Crystals that contain indium: calculated shear modulus, longitudinal speed of sound and band gap

Here I report calculated shear modulus, longitudinal speed of sound and band gap for 6 crystals that contain indium. All values come from r2SCAN calculations carried out in the unnamed plane-wave code.

```json
[
  {"crystal": "In2Se3", "structure": "Immm", "shear modulus (GPa)": 25.18, "longitudinal speed of sound (km/s)": 3.614, "band gap (eV)": 0.3},
  {"crystal": "In4AsP3", "structure": "P-43m", "shear modulus (GPa)": 32.92, "longitudinal speed of sound (km/s)": 4.714, "band gap (eV)": 0.8},
  {"crystal": "Al2InN3", "structure": "P-3m1", "shear modulus (GPa)": 160.83, "longitudinal speed of sound (km/s)": 8.681, "band gap (eV)": 3.2},
  {"crystal": "TaInO4", "structure": "P2/c", "shear modulus (GPa)": 76.27, "longitudinal speed of sound (km/s)": 5.956, "band gap (eV)": 4.3},
  {"crystal": "Y4In3Cu", "structure": "Im-3m", "shear modulus (GPa)": 32.05, "longitudinal speed of sound (km/s)": 4.167, "band gap (eV)": 0.0},
  {"crystal": "AlIn3As3N", "structure": "P3m1", "shear modulus (GPa)": 31.01, "longitudinal speed of sound (km/s)": 4.567, "band gap (eV)": 0.0}
]
```

In general, the band gap is larger where the longitudinal speed of sound is higher, although the trend is not strict. An exception is found for AlIn3As3N and In2Se3: the longitudinal speed of sound of AlIn3As3N is higher (4.567 km/s against 3.614 km/s), yet its band gap is smaller (0.0 eV against 0.3 eV).